# Computed density, volume per atom, formation energy and band gap for crystals of space group Pc that contain oxygen

The table lists the density, volume per atom, formation energy and band gap of 16 crystals of space group Pc that contain oxygen, calculated with PBEsol in VASP 6.6.1.

| crystal | density (g/cm³) | volume per atom (Å³) | formation energy (eV/atom) | band gap (eV) |
|---|---|---|---|---|
| WMoO4 | 8.66 | 10.988 | -2.06 | 0.000 |
| TiNbO4 | 5.76 | 9.845 | -2.90 | 0.000 |
| VWO4 | 7.99 | 10.351 | -2.26 | 0.000 |
| NbVO4 | 5.31 | 10.825 | -2.61 | 0.000 |
| ZrVO4 | 5.41 | 10.537 | -2.96 | 0.000 |
| Ag2HgSiO4 | 7.53 | 14.009 | -1.12 | 0.000 |
| ZrNbO4 | 6.37 | 10.787 | -3.04 | 0.000 |
| BeAg2SiO4 | 5.94 | 11.077 | -1.79 | 0.950 |
| Li2GeSnN2O2 | 4.60 | 11.969 | -1.14 | 2.231 |
| KH2BrCl2O | 1.99 | 24.782 | -1.12 | 2.519 |
| ZrTiO4 | 5.17 | 10.862 | -3.35 | 2.849 |
| TaAlO4 | 7.73 | 9.734 | -3.01 | 3.195 |
| Na2AlGaO4 | 3.35 | 12.812 | -2.28 | 3.257 |
| Al3InO6 | 5.26 | 9.204 | -2.68 | 3.476 |
| ZrGeO4 | 5.98 | 10.539 | -2.64 | 3.547 |
| Na2BeSiO4 | 2.84 | 10.763 | -2.53 | 4.522 |

Among these crystals, the volume per atom of KH2BrCl2O is largest, at 24.782 Å³. That of Al3InO6 is smallest, at 9.204 Å³. Crystals with a larger volume per atom tend to have a higher formation energy as well. ZrTiO4 departs from this trend: its volume per atom of 10.862 Å³ exceeds the 10.351 Å³ of VWO4, yet its formation energy of -3.35 eV/atom is lower than the -2.26 eV/atom of VWO4. Although WMoO4 and ZrNbO4 share almost the same volume per atom (10.988 Å³, 10.787 Å³), their formation energies differ clearly, at -2.06 eV/atom and -3.04 eV/atom. Band gaps calculated with PBEsol are usually smaller than measured values. Calculations of this kind do not establish whether all of these crystals can be synthesised, and some exist only on paper.